### Crystals of space group P3m1 compared by minimum direct gaps

The values of minimum direct gaps in this table are calculated, not measured. They come from PBEsol runs in GPAW for 12 crystals of space group P3m1. All calculations start from structures that had been relaxed with r2SCAN. The mean atomic mass needs no calculation. The formula fixes it.

```
crystal      minimum direct gap (eV)  mean atomic mass (u)
La2Lu2Y2O9                     3.663                 63.30
AlGaBN3                        3.405                 24.92
Zn3BeS4                        2.477                 41.67
ScCuS2                         1.465                 43.16
Zn2SeS                         1.344                 60.45
Al2GaInN4                      1.110                 36.82
AlGa2As2P                      1.062                 57.87
Ca2Mg4Bi3Sb                    0.711                 92.61
Pb2SbBr                        0.640                154.02
Zn4Te2SeS                      0.444                 78.47
Ca2Mg4Bi3P                     0.391                 83.53
Ca2Mg4Bi3As                    0.360                 87.92
```

A higher mean atomic mass usually goes with a smaller minimum direct gap here. This is a tendency, not a strict rule. La2Lu2Y2O9 and Al2GaInN4 do not fit the tendency. The mean atomic mass is 63.30 u for La2Lu2Y2O9 and 36.82 u for Al2GaInN4. The minimum direct gap is 3.663 eV for La2Lu2Y2O9 and 1.110 eV for Al2GaInN4, so the minimum direct gap of La2Lu2Y2O9 is larger.

Averaged over the 3 crystals that contain calcium, the minimum direct gap is 0.487 eV. Averaged over all others, it is 1.734 eV. The minimum direct gap is largest for La2Lu2Y2O9, with 3.663 eV. It is smallest for Ca2Mg4Bi3As, with 0.360 eV.